### Formation energy and band gap of crystals of space group Amm2

The following table gives formation energy and band gap for 10 crystals of space group Amm2, as calculated by VASP 6.6.1 at the r2SCAN+D3(BJ) level. Mean atomic mass is derived from the formula, not from the calculations.

| crystal | formation energy (eV/atom) | mean atomic mass (u) | band gap (eV) |
|---|---|---|---|
| ScNbF8 | -3.65 | 28.98 | 4.641 |
| NbInF8 | -3.08 | 35.97 | 4.741 |
| MgCd2SnO4 | -1.56 | 53.98 | 0.853 |
| Al3B5N8 | -1.05 | 15.44 | 3.090 |
| Cs2AgAuO2 | -0.88 | 100.44 | 1.618 |
| Al3PN2 | -0.39 | 23.32 | 1.099 |
| Ga3PN2 | -0.04 | 44.69 | 0.000 |
| InB5P2N4 | 0.05 | 23.90 | 0.000 |
| B2AsN | 0.06 | 27.64 | 0.569 |
| B2SbN | 0.56 | 39.35 | 0.000 |

Formation energy: maximum 0.56 eV/atom for B2SbN, minimum -3.65 eV/atom for ScNbF8. Formation energy and band gap tend to move in opposite directions across the table. Cs2AgAuO2 and MgCd2SnO4 do not follow this tendency. The formation energy of Cs2AgAuO2 is higher (-0.88 eV/atom vs. -1.56 eV/atom), yet its band gap is larger than that of MgCd2SnO4 (1.618 eV vs. 0.853 eV). Mean formation energy: -0.14 eV/atom for the 6 crystals that contain nitrogen, -2.29 eV/atom for the rest.